Table of lattice parameter a and density for crystals of the Cu3Au type that contain platinum

Calculations with LDA in VASP gave the lattice parameter a and density listed here for 8 crystals of the Cu3Au type that contain platinum. Unlike the other columns, the mean atomic mass was fixed by the formula alone.

\begin{tabular}{lrrr}
\hline
crystal & a (Å) & density (g/cm³) & mean atomic mass (u) \\
\hline
Ni3Pt & 3.56 & 13.6 & 93 \\
PtTc3 & 3.82 & 14.5 & 122 \\
YPt3 & 4.04 & 17.0 & 169 \\
Hg3Pt & 4.19 & 18.0 & 199 \\
GaPt3 & 3.87 & 18.8 & 164 \\
Pt3Bi & 4.09 & 19.3 & 199 \\
Pt3Tc & 3.87 & 19.5 & 171 \\
Pt3Rh & 3.86 & 19.8 & 172 \\
\hline
\end{tabular}

Where the mean atomic mass was higher, the lattice parameter a was usually larger too. One exception was Pt3Rh: its mean atomic mass was higher than that of YPt3 (172 u against 169 u), yet its lattice parameter a was smaller (3.86 Å against 4.04 Å). At the top of the range in lattice parameter a stood Hg3Pt with 4.19 Å, and at the bottom Ni3Pt with 3.56 Å.